Minimum direct gaps for crystals that contain nitrogen

Below are the minimum direct gaps of 8 crystals that contain nitrogen. These were computed, not measured. We used LDA as run in SIESTA 5.4.2. A prior relaxation with PBEsol supplied the crystal structures. The mean atomic mass in the table followed directly from each formula.

```
crystal	structure	mean atomic mass (u)	minimum direct gap (eV)
Ga3AlN4	P-43m	36.5	2.5
ZnGeN2	Pna2_1	41.5	2.0
ZrSi2N4	P2_1/m	29.1	1.8
Sc2GaIn2N5	R3m	45.9	1.4
YGaN2	Pmc2_1	46.7	1.3
Sc3Al2N5	C2/m	25.9	1.3
Sc4AlInN6	Pm	33.8	0.8
InBN2	R-3m	38.4	0.6
```

The minimum direct gap ranged from 0.6 eV for InBN2 to 2.5 eV for Ga3AlN4. Minimum direct gap and mean atomic mass showed no clear relation in this table. The 3 crystals that contain indium had a mean minimum direct gap of 0.9 eV. The others averaged 1.8 eV.